For 19 crystals of space group Cm, the band gaps were calculated with SCAN, using VASP, and are given below. The geometries used here came from an earlier relaxation with LDA. No calculation was needed for the mean atomic mass, which followed from the formula.

| crystal | mean atomic mass (u) | band gap (eV) |
|---|---|---|
| Bi5SbTe5Se4 | 141.37 | 0.18 |
| Ge2Pb2Te3Se3 | 117.94 | 0.00 |
| TaReWAsP2 | 114.64 | 0.00 |
| TaWMoAsP2 | 99.60 | 0.00 |
| TaCrWAsP2 | 92.28 | 0.00 |
| AlIn3As4 | 83.89 | 0.65 |
| AlGa2In2As5 | 77.07 | 0.77 |
| CrPdSeO | 63.35 | 0.00 |
| GaAlAs2 | 61.64 | 1.29 |
| GaAl3As4 | 56.29 | 1.42 |
| ZrHfIn4Si2O14 | 45.87 | 3.49 |
| Zn5CdO6 | 44.61 | 0.73 |
| CdCu5O6 | 43.84 | 0.00 |
| AlGa2P3 | 43.23 | 1.82 |
| MgZn2S3 | 41.87 | 3.14 |
| Mg2TiSn3O10 | 38.29 | 3.34 |
| Sc4ZrHfSi2O14 | 33.17 | 5.30 |
| ZrSiN2O | 32.66 | 3.24 |
| SiGeN2O | 28.95 | 4.16 |

A mean band gap of 4.05 eV was found for the 4 crystals that contain silicon, compared with 0.89 eV for the remaining ones. Where the band gap was larger, the mean atomic mass was usually lower. One counterexample was AlGa2In2As5, whose band gap of 0.77 eV was larger than that of CdCu5O6, at 0.00 eV. Its mean atomic mass, 77.07 u, was nevertheless higher than the 43.84 u found for CdCu5O6.